## Films that contain tin, electron affinity and ionisation energy

For 15 films that contain tin, the table gives the electron affinity and ionisation energy as calculated with r2SCAN in VASP 6.6.1. The crystal structures had been relaxed with PBE beforehand.

| crystal | crystal structure | film | electron affinity (eV) | ionisation energy (eV) |
|---|---|---|---|---|
| SnSe(001) | rock salt | 9.1 Å | 3.82 | 4.291 |
| SnPb2S3(110) | I4/mmm | 11.9 Å | 3.07 | 4.489 |
| SnPbTeS(010) | Cm | 6.6 Å | 3.99 | 4.548 |
| SnPbSe2(100) | P4/nmm | 8.7 Å | 3.60 | 4.607 |
| Si4GeSn(010) | Imm2 | 8.1 Å, H-capped | 3.55 | 4.648 |
| Si2Ge3Sn(11-20) | P3m1 | 6.2 Å, H-capped | 3.23 | 4.891 |
| Sn3Te2Se(11-20) | P-3m1 | 4.5 Å | 3.70 | 4.896 |
| GeSnSe2(11-20) | R3m | 8.2 Å | 3.95 | 5.014 |
| Si3SnC4(11-20) | R3m | 8.1 Å | 4.85 | 5.093 |
| SiGe2Sn3C6(010) | Cm | 15.3 Å | 4.50 | 5.142 |
| SnS(010) | Pnma | 4.0 Å | 3.80 | 5.234 |
| Sn3N4(0001) | P6_3/m | 8.7 Å | 5.73 | 5.874 |
| Cs2SnCl6(100) | Fm-3m | 3.8 Å | 3.85 | 7.295 |
| SnSiO4(010) | Cmmm | 9.8 Å | 5.64 | 7.312 |
| SnO2(110) | I-42d | 6.2 Å | 5.99 | 8.081 |

In most cases, a crystal whose electron affinity is larger also has a higher ionisation energy. An exception: SnSe(001), with a larger electron affinity than Si2Ge3Sn(11-20) (3.82 eV against 3.23 eV), has an ionisation energy of 4.291 eV, which is lower than the 4.891 eV of Si2Ge3Sn(11-20). SnPbTeS(010) and Sn3Te2Se(11-20) deviate too: the larger electron affinity belongs to SnPbTeS(010) (3.99 eV, against 3.70 eV for Sn3Te2Se(11-20)), but so does the lower ionisation energy (4.548 eV, against 4.896 eV). Averaged over the 3 crystals that contain lead, the ionisation energy is 4.548 eV. Averaged over the others, it is 5.648 eV.